### Films with (111) faces: surface energy and mean nearest-neighbour distance

The table lists the surface energy and mean nearest-neighbour distance of 12 films with (111) faces. All values were calculated with PET-OMat-S in UPET 0.3.1.

\begin{tabular}{lrrrr}
\hline
crystal & crystal structure & film & surface energy (J/m²) & mean nearest-neighbour distance (Å) \\
\hline
Th3Na(111) & Cu3Au type & 11.4 Å & 0.76 & 3.45 \\
Cs2SnI6(111) & Fm-3m & 7.0 Å & 0.02 & 3.16 \\
CuAu3(111) & Cu3Au type & 4.6 Å & 0.76 & 2.74 \\
ZnPt3(111) & Cu3Au type & 9.1 Å & 1.34 & 2.73 \\
LiPd3(111) & Cu3Au type & 6.7 Å & 1.14 & 2.72 \\
Nb(111) & bcc & 9.4 Å & 2.26 & 2.72 \\
AlCu3(111) & Cu3Au type & 6.4 Å & 1.32 & 2.59 \\
GaNi3(111) & Cu3Au type & 4.1 Å & 1.65 & 2.46 \\
MnNi3(111) & Cu3Au type & 4.1 Å & 2.01 & 2.45 \\
Fe(111) & fcc & 9.8 Å & 2.49 & 2.44 \\
NiCu2(111) & fluorite & 12.7 Å & 1.18 & 2.33 \\
Mn8N(111) & Fm-3m & 4.1 Å & 2.53 & 1.97 \\
\hline
\end{tabular}

The mean nearest-neighbour distance is largest for Th3Na(111) (3.45 Å) and smallest for Mn8N(111) (1.97 Å). Crystals with a larger mean nearest-neighbour distance mostly have a lower surface energy. Nb(111) is an exception. Its mean nearest-neighbour distance is larger than that of NiCu2(111) (2.72 Å against 2.33 Å). But its surface energy is higher: 2.26 J/m² against 1.18 J/m².